Band gaps of crystals that contain oxygen from calculation

We calculated the band gaps of 10 crystals that contain oxygen with r2SCAN+rVV10 as implemented in VASP 6.6.1, and the table that follows reports the values obtained. The structures used here were not relaxed in the present calculations but had previously been relaxed with PBEsol. The mean atomic mass is included for comparison. It follows from the formula and is not an outcome of the calculations.

| crystal | structure | mean atomic mass (u) | band gap (eV) |
|---|---|---|---|
| SiO2 | P3_121 | 20 | 6.36 |
| Sr2TaInO6 | I4/m | 57 | 4.87 |
| LiTaO3 | R-3c | 47 | 3.79 |
| ZrHf2TiO8 | P-4m2 | 52 | 2.76 |
| SiGeSn2O8 | Pmmm | 39 | 1.73 |
| SrSc2ZrO6 | P4/mmm | 36 | 1.71 |
| ScInCu2O4 | P2/m | 44 | 1.68 |
| MgCdO2 | P4/mmm | 42 | 0.98 |
| NaAgO | P4/nmm | 49 | 0.00 |
| TiNbO4 | P-4m2 | 34 | 0.00 |

Sorting the crystals by mean atomic mass does not bring their band gap into any recognizable order.